The following table summarises formation energy, mean nearest-neighbour distance and density for 10 crystals that contain tungsten. The values were computed in VASP 6.6.1 at the PBE+D3(BJ) level. The mean atomic mass is not a result of the calculations but follows from the formula.

```
crystal     structure  mean atomic mass (u)  formation energy (eV/atom)  mean nearest-neighbour distance (Å)  density (g/cm³)
WSbBr           P-6m2                128.50                        0.29                                2.737             10.0
TaWO4           P-6m2                 71.46                       -2.08                                2.066              9.9
W3MoTe2Se6       P3m1                114.71                       -0.44                                2.569              9.1
Nb2W2Se3S5       P3m1                 79.23                       -0.90                                2.467              7.0
VW3S8            Pmm2                 71.58                       -0.95                                2.381              6.9
ReWMo2S8         Imm2                 68.20                       -0.84                                2.395              6.6
ZrW2S6           P3m1                 72.36                       -1.04                                2.457              6.5
WSnS4           P-6m2                 71.80                       -0.48                                2.500              6.1
NbVW2S8          P3m1                 64.00                       -1.00                                2.405              6.1
WSn3S8           Imm2                 66.37                       -0.32                                2.519              5.2
```

On the whole, the mean nearest-neighbour distance is larger where the formation energy is higher, although the tendency is not strict. An exception is seen for VW3S8 and ZrW2S6: VW3S8 has the higher formation energy of the two (-0.95 eV/atom against -1.04 eV/atom), yet its mean nearest-neighbour distance is smaller (2.381 Å against 2.457 Å).